# Results for crystals that contain oxygen: density and volume per atom

We calculate density and volume per atom for 15 crystals that contain oxygen with PET-OMat-S, running UPET, and list the results below. The mean atomic mass follows from the formula of each crystal and is no output of the calculations.

```
crystal,structure,mean atomic mass (u),density (g/cm³),volume per atom (Å³)
MgCu3O4,Amm2,34.9,4.7,12.367
TaNbO5,Cmcm,50.6,4.3,19.463
HfSiO4,P-4m2,45.1,7.2,10.419
TaTeO,Cmmm,108.2,9.5,18.894
GeSnO4,P2_1/c,42.6,6.3,11.134
TaNbO4,P-42_1m,56.3,7.7,12.124
LuScFe4O8,C2/m,40.8,5.5,12.364
Ta2CuO6,P4_2/mnm,57.9,8.2,11.797
ZrHf2Ti2O10,R3m,46.9,7.5,10.374
SrSnO3,cubic perovskite,50.9,6.1,13.908
Li16TaNbP8O,R3,24.0,2.5,16.070
SiPbO4,Cmmm,49.9,7.4,11.150
Mg4SiGeO8,F-43m,23.3,3.9,10.038
HfTiO4,R-3m,48.4,7.9,10.168
LiMnRhO4,Imma,32.7,5.1,10.677
```

The density is highest for TaTeO (9.5 g/cm³) and lowest for Li16TaNbP8O (2.5 g/cm³). The table shows the density mostly following the mean atomic mass: higher mean atomic mass, higher density. Not every pair follows the pattern. For TaNbO5 and GeSnO4, the mean atomic masses are 50.6 u and 42.6 u, so TaNbO5 has the higher mean atomic mass, yet the densities are 4.3 g/cm³ and 6.3 g/cm³, and the density of TaNbO5 is the lower one. The comparison of TaNbO5 and GeSnO4 follows from the volumes. The atoms of TaNbO5 occupy 19.463 Å³ each, those of GeSnO4 only 11.134 Å³. With density given by mean atomic mass over volume per atom, TaNbO5 ends up less dense even though its atoms are heavier. Likewise, the comparison of SrSnO3 with ZrHf2Ti2O10 runs against the tendency. SrSnO3 has the higher mean atomic mass, 50.9 u compared with 46.9 u, but its density of 6.1 g/cm³ is lower than the 7.5 g/cm³ we compute for ZrHf2Ti2O10. The larger volume per atom explains why SrSnO3 is less dense than ZrHf2Ti2O10 despite its heavier atoms. The volume per atom is 13.908 Å³ for SrSnO3 and 10.374 Å³ for ZrHf2Ti2O10, and density equals mean atomic mass over volume per atom. The mean atomic mass hardly separates TaNbO5 (50.6 u) from SiPbO4 (49.9 u). The density does, with 4.3 g/cm³ against 7.4 g/cm³. Averaged over the 3 crystals that contain niobium, the density is 4.8 g/cm³, against 6.6 g/cm³ for the rest.